Each of the 9 point defects in crystals that contain phosphorus in the table has its maximum shift of a host atom and outward shift of the neighbours listed, as calculated with PBE in VASP.

```
crystal     crystal structure                                                                                      defect  max. shift of a host atom (Å)  mean outward shift of neighbours (Å)
Ga4SbAs2P                  Pm  Sb-on-As antisite (site 1 of 2), −2.4% biaxial strain in the (001) plane, cell of 32 atoms                            0.2                                   0.1
AlIn2P3                  P3m1                                                                Al vacancy, cell of 23 atoms                            0.3                                   0.1
GaBP2                     R3m                       B vacancy, +1.6% biaxial strain in the (0001) plane, cell of 27 atoms                            0.5                                   0.0
AlGa5P2N4                P3m1                                           Al-on-Ga antisite (site 4 of 5), cell of 36 atoms                            0.1                                  -0.1
Ga6Sb3As2P                 Pm                                                  Sb vacancy (site 2 of 3), cell of 23 atoms                            0.6                                  -0.1
Ga2SbP                    R3m                                           Ga-on-Sb antisite (site 1 of 2), cell of 32 atoms                            0.2                                  -0.1
AlIn5P6                 P-4m2                                           Al-on-In antisite (site 3 of 3), cell of 24 atoms                            0.2                                  -0.2
In3As2P                  P3m1                                           P-on-In antisite (next to 4 As), cell of 24 atoms                            0.2                                  -0.2
AlIn2AsP2                P3m1                                                                As vacancy, cell of 23 atoms                            0.4                                  -0.2
```

Sorting the crystals by maximum shift of a host atom leaves the outward shifts of the neighbours without a clear trend. The largest maximum shift of a host atom in the table belongs to the Sb vacancy in Ga6Sb3As2P, at 0.6 Å. At the other end is the Al-on-Ga antisite in AlGa5P2N4, with 0.1 Å.